For 10 crystals that contain sodium, we calculated band gaps with G0W0@LDA as implemented in ABINIT, and the results are collected below. The structures used here had already been relaxed with PBEsol. The mean atomic mass simply comes from the formula and is not an output of the calculations.

```
crystal	mean atomic mass (u)	band gap (eV)
Na2Mg2CS (P4mm)	23.11	1.255
KNaMg2As2 (P4mm)	43.42	1.530
Na2S (P6_3/mmc)	26.01	3.227
Na4SeS (P4/mmm)	33.83	3.433
NaNbO3 (Amm2)	32.78	3.611
NaNbO3 (R3m)	32.78	3.824
Na2AgI3 (P-3m1)	89.09	3.845
Na2O (antifluorite)	20.66	4.068
Na2S (antifluorite)	26.01	4.270
K2NaCl3 (P-3m1)	34.59	8.042
```

The band gap runs from 1.255 eV for Na2Mg2CS up to 8.042 eV for K2NaCl3. The band gap and the mean atomic mass appear to vary independently across this table. NaNbO3 (R3m) and Na2AgI3 have nearly the same band gap (3.824 eV and 3.845 eV), but clearly different mean atomic masses: 32.78 u against 89.09 u.